**Point defects in crystals that contain selenium compared by density of states near the Fermi level, change in volume per atom and distance to the site's neighbours**

The 11 point defects in crystals that contain selenium in this table are compared by density of states near the Fermi level, change in volume per atom and distance to the site's neighbours. The calculations used PBE+D3(BJ) and were run in the unnamed code.

```
crystal	crystal structure	defect	DOS within 0.4 eV of the Fermi level (states/eV per atom)	change in volume (%)	mean distance to neighbours (Å)
NbWSe4	P-6m2	2.78% Cl	0.36	-0.31	2.4841
Hf3WSe8	Pmm2	P-doped, cell of 24 atoms	0.41	-1.01	2.5286
Pt2TeSe2S	Pm	12.5% As	0.28	-1.13	2.5334
VWSeS3	P3m1	Br-doped, cell of 24 atoms	0.31	0.05	2.5386
Ga2GeSe	R3m	Cd-doped, cell of 64 atoms	0.17	0.69	2.5934
PtSeS	C2/m	8.33% Sb	0.21	2.95	2.6263
Pt3Se4S2	P3m1	Br-doped, cell of 36 atoms	0.27	2.07	2.6409
Hf2Te2SeS	Cm	Cl-doped, cell of 24 atoms	0.24	0.14	2.6521
TaWSe2S2	P3m1	25% As	0.39	-1.57	2.7877
ZrTi2Se5S	P3m1	5% Bi	0.35	0.90	2.9418
Bi8TeSe3	P3m1	In-doped, cell of 48 atoms	0.44	-0.33	3.2344
```

No crystal in the table exceeds the density of states near the Fermi level of In-doped Bi8TeSe3, which is 0.44 states/eV per atom, and none falls below that of Cd-doped Ga2GeSe, which is 0.17 states/eV per atom. Crystals with a higher density of states near the Fermi level tend to have a smaller change in volume per atom. The tendency does not hold for NbWSe4 with 2.78% Cl and Pt2TeSe2S with 12.5% As. The density of states near the Fermi level of NbWSe4 with 2.78% Cl, 0.36 states/eV per atom, is higher than that of Pt2TeSe2S with 12.5% As, 0.28 states/eV per atom, but its change in volume per atom, -0.31 %, is larger than the -1.13 % of Pt2TeSe2S with 12.5% As. Of the crystals in the table, 4 contain tungsten. Their mean density of states near the Fermi level is 0.37 states/eV per atom, against 0.28 states/eV per atom for the remaining crystals.